### Maximum atomic spin moment and gap between filled and empty levels of point defects in crystals that contain zirconium

This page collects calculated values of maximum atomic spin moment and gap between filled and empty levels for 11 point defects in crystals that contain zirconium. All calculations were carried out in the unnamed plane-wave code with HSE06. Before these calculations, all structures were relaxed with PBEsol.

```json
[
  {"crystal": "Zr2HfSnS2O6", "crystal structure": "Fmm2", "defect": "Cu-doped, cell of 24 atoms", "max. spin moment of an atom (μB)": 0.70, "gap between filled and empty levels (eV)": 2.604},
  {"crystal": "Ba2ZrTiO6", "crystal structure": "Fm-3m", "defect": "Ba vacancy, cell of 29 atoms", "max. spin moment of an atom (μB)": 0.36, "gap between filled and empty levels (eV)": 0.000},
  {"crystal": "ZrO2", "crystal structure": "P2_1/c", "defect": "Sr-doped, cell of 24 atoms", "max. spin moment of an atom (μB)": 0.58, "gap between filled and empty levels (eV)": 1.253},
  {"crystal": "ZrHfTiGeO8", "crystal structure": "I-4", "defect": "Ge vacancy, cell of 59 atoms", "max. spin moment of an atom (μB)": 0.73, "gap between filled and empty levels (eV)": 2.180},
  {"crystal": "ZrHf3O8", "crystal structure": "Pmm2", "defect": "Hf vacancy (site 1 of 2), cell of 23 atoms", "max. spin moment of an atom (μB)": 0.74, "gap between filled and empty levels (eV)": 0.894},
  {"crystal": "ZrHfO4", "crystal structure": "P-42_1m", "defect": "Hf vacancy, cell of 23 atoms", "max. spin moment of an atom (μB)": 0.91, "gap between filled and empty levels (eV)": 1.365},
  {"crystal": "Ba2ZrHfO6", "crystal structure": "P4/mmm", "defect": "F interstitial, cell of 31 atoms", "max. spin moment of an atom (μB)": 0.71, "gap between filled and empty levels (eV)": 1.666},
  {"crystal": "ZrHf2Si3N8", "crystal structure": "P1", "defect": "N vacancy (site 1 of 8), cell of 27 atoms", "max. spin moment of an atom (μB)": 0.06, "gap between filled and empty levels (eV)": 1.024},
  {"crystal": "ZrHfTi2O8", "crystal structure": "C222", "defect": "Ti vacancy, cell of 35 atoms", "max. spin moment of an atom (μB)": 0.57, "gap between filled and empty levels (eV)": 2.609},
  {"crystal": "ZrHf2TiO8", "crystal structure": "Pm", "defect": "Hf vacancy (site 1 of 2), cell of 23 atoms", "max. spin moment of an atom (μB)": 0.82, "gap between filled and empty levels (eV)": 0.390},
  {"crystal": "ZrTiO4", "crystal structure": "P2/c", "defect": "V-doped, cell of 36 atoms", "max. spin moment of an atom (μB)": 0.73, "gap between filled and empty levels (eV)": 3.160}
]
```

Within this table, knowing the gap between filled and empty levels of a crystal gives little indication of its maximum atomic spin moment. The largest maximum atomic spin moment in the table belongs to the Hf vacancy in ZrHfO4 (0.91 μB), and the smallest to the N vacancy in ZrHf2Si3N8 (0.06 μB).